### Effective electron mass and minimum direct gap of crystals that contain gallium

Values of effective electron mass and minimum direct gap were computed with PBE in Quantum ESPRESSO 7.5 for 11 crystals that contain gallium. They are listed below. Before the calculations, the structures were relaxed using PBEsol.

| crystal | electron mass (mₑ) | minimum direct gap (eV) |
|---|---|---|
| Sc2GaN3 (I4/mmm) | 0.253 | 0.486 |
| Ga2InN3 (I-4m2) | 0.093 | 0.745 |
| GaCuS2 (I-42d) | 0.136 | 0.864 |
| Ga2AsP (P-4m2) | 0.077 | 1.117 |
| YGaN2 (P3m1) | 0.148 | 1.209 |
| GaInO3 (Cm) | 0.288 | 1.560 |
| YScGaN3 (P3m1) | 0.362 | 1.798 |
| GaIn2BiO6 (R3) | 0.543 | 2.460 |
| Al2GaInO6 (P-3m1) | 0.286 | 2.877 |
| Al2GaInO6 (R3) | 0.316 | 3.175 |
| AlGaO3 (Cm) | 0.414 | 3.210 |

The effective electron mass and the minimum direct gap tend to increase together: crystals with a larger effective electron mass mostly have a larger minimum direct gap. The trend is broken by Sc2GaN3 and Ga2AsP. With 0.253 mₑ, Sc2GaN3 has a larger effective electron mass than Ga2AsP with 0.077 mₑ, but the minimum direct gap of Sc2GaN3 (0.486 eV) is smaller than that of Ga2AsP (1.117 eV). GaIn2BiO6 has the largest effective electron mass (0.543 mₑ) and Ga2AsP the smallest (0.077 mₑ).